The table lists the mean nearest-neighbour distance, band gap and bulk modulus of 10 crystals that contain tellurium, which we calculate with PBEsol in the unnamed plane-wave code.

```
crystal       structure  mean nearest-neighbour distance (Å)  band gap (eV)  bulk modulus (GPa)
AlAgSiTe3Se          P1                                 2.47           1.20                34.1
Zn2Cd4Te3Se3         Cm                                 2.56           0.23                48.6
Hg6TeSeS4          P3m1                                 2.57           0.00                53.9
Cu2TeSe           P-6m2                                 2.59           0.00                97.3
Cd2TeS             P3m1                                 2.60           0.00                48.1
Hg2TeSe              P2                                 2.64           0.41                31.9
AuPd2Te6          P-31m                                 2.72           0.00                74.9
CdHg3Te4          P-43m                                 2.81           0.00                41.8
In2Te5             I4/m                                 2.85           0.75                19.7
K2AlInTe4         I-42m                                 2.90           1.23                20.1
```

Of all entries, Cu2TeSe shows the highest bulk modulus (97.3 GPa) and In2Te5 the lowest bulk modulus (19.7 GPa). We see band gap and bulk modulus move in opposite directions in most rows: a crystal with a larger band gap usually has a lower bulk modulus. Zn2Cd4Te3Se3 and CdHg3Te4 go against this tendency: Zn2Cd4Te3Se3 has the larger band gap (0.23 eV against 0.00 eV), yet its bulk modulus is higher, 48.6 GPa against 41.8 GPa. Band gaps calculated with PBEsol usually come out smaller than measured band gaps. Calculations of this kind do not show whether all of these crystals can be made, and some exist only on paper.